We calculated the band gaps of 11 crystals that contain germanium using revPBE as implemented in GPAW, and the results are collected in the following table. All calculations were carried out on structures that had been relaxed beforehand using r2SCAN. The mean atomic mass given in the table follows from the composition alone and does not depend on the calculations.

| crystal | structure | band gap (eV) | mean atomic mass (u) |
|---|---|---|---|
| Si3GeO8 | C2/m | 4.082 | 23.7 |
| Si2GeSnO8 | C2 | 3.629 | 31.3 |
| Si3Ge | Fmm2 | 0.255 | 39.2 |
| ZrHfTiGeO8 | Pm | 3.448 | 43.2 |
| MgCdWGeO6 | R3 | 1.693 | 48.9 |
| WGeO4 | P2_13 | 3.623 | 53.4 |
| Pd2SiGe | Pmc2_1 | 0.000 | 78.4 |
| Pd6SiGe2 | P-6 | 0.000 | 90.2 |
| Pt2Ru2Si3Ge | Pm | 0.000 | 93.6 |
| Ge3SnTe4 | P4/mmm | 0.000 | 105.9 |
| Ge2SnTe3 | P4/mmm | 0.000 | 107.8 |

A mean band gap of 3.295 eV is found for the 5 crystals that contain oxygen, against 0.043 eV for the remaining crystals. A lower mean atomic mass is mostly found in crystals whose band gap is larger. This trend does not hold for every pair, however. Of WGeO4 and Si3Ge, WGeO4 has the larger band gap (3.623 eV against 0.255 eV), yet its mean atomic mass (53.4 u) is higher than that of Si3Ge (39.2 u).